# Calculated outward shift of the neighbours and defect formation energy for cadmium vacancies

UPET calculations with PET-OMat-S gave the outward shift of the neighbours and defect formation energy of the 12 cadmium vacancies set out in the table.

```
crystal	crystal structure	defect	mean outward shift of neighbours (Å)	defect formation energy (eV)
Al8Cd2NiPt	P2/m	Cd vacancy (site 2 of 2), cell of 23 atoms	-0.33	0.2
In2CdO4	spinel	Cd vacancy, cell of 27 atoms	0.11	5.4
Cd2TeSe	P-4m2	Cd vacancy, cell of 31 atoms	-0.30	2.5
Mg2ZnCdTe4	P3m1	Cd vacancy, cell of 31 atoms	-0.14	2.3
Mg2ZnCdO4	P3m1	Cd vacancy, cell of 31 atoms	0.12	4.5
BaCd2Sb2	P-3m1	Cd vacancy, cell of 29 atoms	-0.02	1.4
Cd4Te2SeS	P3m1	Cd vacancy (next to 4 Te), cell of 31 atoms	-0.23	2.1
Cd4SeS3	Pmm2	Cd vacancy (next to 4 S), cell of 31 atoms	-0.05	3.9
ZnCd6S7	R3	Cd vacancy (site 2 of 2), cell of 27 atoms	-0.04	4.0
YCdPt	I4mm	Cd vacancy, cell of 26 atoms	-0.12	0.1
RbCdF3	cubic perovskite	Cd vacancy, cell of 39 atoms	0.15	6.7
Ga2CdO4	spinel	Cd vacancy, cell of 27 atoms	0.05	5.1
```

Where the outward shift of the neighbours is larger, the defect formation energy is mostly higher as well, though not in every case. It does not hold for the Cd vacancy in BaCd2Sb2 against the Cd vacancy in Cd2TeSe: outward shift of the neighbours -0.02 Å against -0.30 Å, but defect formation energy 1.4 eV against 2.5 eV, so the defect formation energy of the Cd vacancy in BaCd2Sb2 is lower. The highest defect formation energy in the table belongs to the Cd vacancy in RbCdF3 (6.7 eV), and the lowest to the Cd vacancy in YCdPt (0.1 eV). Splitting the table, the 3 crystals that contain oxygen average 5.0 eV in defect formation energy, and the rest average 2.6 eV. Neutral defects throughout. The energies assume atoms are exchanged with the pure elements.